Calculated work function and density of states near the Fermi level for films with (100) faces

Here you will find 19 films with (100) faces together with their work function and density of states near the Fermi level. Every value comes from a rev-vdW-DF2 calculation run in CP2K. Before these calculations, the crystal structures had been relaxed with PBE.

| crystal | crystal structure | film | work function (eV) | DOS within 0.2 eV of the Fermi level (states/eV per atom) |
|---|---|---|---|---|
| TiSi(100) | Pnma | 9.8 Å | 3.10 | 0.57 |
| TiNbP2(100) | Imm2 | 9.9 Å | 4.75 | 0.82 |
| Si5Ge3C2(100) | I-4m2 | 7.1 Å | 4.76 | 0.22 |
| LaIrGe3(100) | I4mm | 6.7 Å | 4.12 | 0.40 |
| HfTiN2(100) | P4/nmm | 6.3 Å | 3.74 | 0.55 |
| LaCu2Ge2(100) | I4/mmm | 6.4 Å | 4.02 | 0.57 |
| YScPb(100) | I4/mmm | 6.7 Å | 3.62 | 1.55 |
| PtIr(100) | C2/m | 13.5 Å | 5.88 | 1.40 |
| Ti2SiGe3(100) | C2 | 8.7 Å | 4.47 | 0.56 |
| LaRuSi3(100) | I4mm | 4.3 Å | 4.34 | 0.63 |
| Zr2Au(100) | I4/mmm | 6.6 Å | 3.79 | 1.21 |
| TiGaSb(100) | Fdd2 | 6.7 Å | 4.25 | 0.89 |
| YPt2Si2(100) | P4/nmm | 6.3 Å | 4.61 | 0.71 |
| WMoN2(100) | Imm2 | 8.6 Å | 4.67 | 0.59 |
| CaYAgGe(100) | C2/m | 11.0 Å | 3.03 | 0.63 |
| AlIn6(100) | C2/m | 5.8 Å | 4.12 | 0.53 |
| TiMoSi2(100) | – | 8 Å, Ti at the surface | 4.53 | 0.73 |
| ZrTiMo2Si4(100) | – | 8 Å, Zr at the surface | 4.09 | 0.62 |
| LiSc2Ga2(100) | P4/mbm | 10.3 Å | 3.63 | 1.00 |

For these crystals, density of states near the Fermi level and work function vary largely independently of each other. If you split the table, the 5 crystals that contain germanium come to a mean density of states near the Fermi level of 0.48 states/eV per atom, compared with 0.84 states/eV per atom for the rest.